**Crystals that contain palladium, calculated maximum zone-centre phonon frequency without LO shift, Debye temperature and longitudinal speed of sound**

8 crystals that contain palladium. Columns: maximum zone-centre phonon frequency without LO shift, Debye temperature and longitudinal speed of sound. Values calculated with MACE-MPA-0, run in MACE.

```
crystal      structure  max. phonon at Γ, no LO shift (cm⁻¹)  elastic Debye temperature (K)  longitudinal speed of sound (km/s)
AuPd2Sn         P4/mmm                                   171                            204                               3.645
Co5Pd3           P-6m2                                   237                            373                               5.181
NiPdGe          Pmn2_1                                   241                            231                               4.011
Co3Pd             Imm2                                   245                            430                               5.575
MnFeNiPd          Pmmm                                   248                            408                               5.336
LiMgPdSn         F-43m                                   321                            298                               4.328
CoPd6PtSi8          Pm                                   352                            387                               5.492
Hf2CoPd3Si4       C222                                   492                            354                               5.338
```

Where the longitudinal speed of sound is higher, the Debye temperature is mostly higher too. CoPd6PtSi8 vs MnFeNiPd: the longitudinal speed of sound of CoPd6PtSi8 is higher (5.492 km/s vs 5.336 km/s), its Debye temperature lower (387 K vs 408 K). Contrary to the trend. Range of longitudinal speed of sound: from 3.645 km/s for AuPd2Sn to 5.575 km/s for Co3Pd. 4 crystals contain cobalt. Their mean longitudinal speed of sound is 5.396 km/s, against 4.330 km/s for the rest.